Maximum shift of a host atom and density of states near the Fermi level of point defects in crystals that contain lithium

The table gives the maximum shift of a host atom and density of states near the Fermi level calculated for 14 point defects in crystals that contain lithium. The calculations were performed with Quantum ESPRESSO at the PBEsol level.

```
crystal     crystal structure                                                               defect  max. shift of a host atom (Å)  DOS within 0.4 eV of the Fermi level (states/eV per atom)
LiTi2O4                spinel                                     O interstitial, cell of 29 atoms                          1.060                                                      0.227
LiSc2Co               Heusler                                         Sc vacancy, cell of 31 atoms                          0.987                                                      0.751
CaLi4MgSi2                R3m          Ca-on-Li antisite (next to 3 Li and 3 Si), cell of 32 atoms                          0.272                                                      0.197
LiAl                     R-3m  Li vacancy, +2% biaxial strain in the (111) plane, cell of 31 atoms                          0.231                                                      0.147
Li4ZnRh2Pb                R3m                    Zn-on-Li antisite (site 4 of 4), cell of 32 atoms                          0.220                                                      0.356
Li3Au                   Fm-3m                          Li vacancy (next to 8 Li), cell of 31 atoms                          0.199                                                      0.322
LiMgSb           half-Heusler                                         Sb vacancy, cell of 23 atoms                          0.163                                                      0.174
LiHf2InRh4               R-3m     Rh vacancy (next to 4 Hf, 1 In, 3 Li and 6 Rh), cell of 31 atoms                          0.125                                                      0.390
Li2CdPd               Heusler                                  Pd-on-Cd antisite, cell of 32 atoms                          0.116                                                      0.306
LiIn2Pt               Heusler                                         Pt vacancy, cell of 31 atoms                          0.083                                                      0.253
LiInO                  P4/mmm                                  In-on-Li antisite, cell of 24 atoms                          0.083                                                      0.152
LiAl2Pt               Heusler                                  Al-on-Li antisite, cell of 32 atoms                          0.065                                                      0.209
Ba2LiOsO6               Fm-3m                                         Li vacancy, cell of 39 atoms                          0.044                                                      0.457
Li2AuGe                 F-43m                                  Li-on-Au antisite, cell of 32 atoms                          0.040                                                      0.252
```

No clear relation between the maximum shift of a host atom and the density of states near the Fermi level is apparent in this table. The largest maximum shift of a host atom in the table is found for the O interstitial in LiTi2O4 (1.060 Å), and the smallest for the Li-on-Au antisite in Li2AuGe (0.040 Å).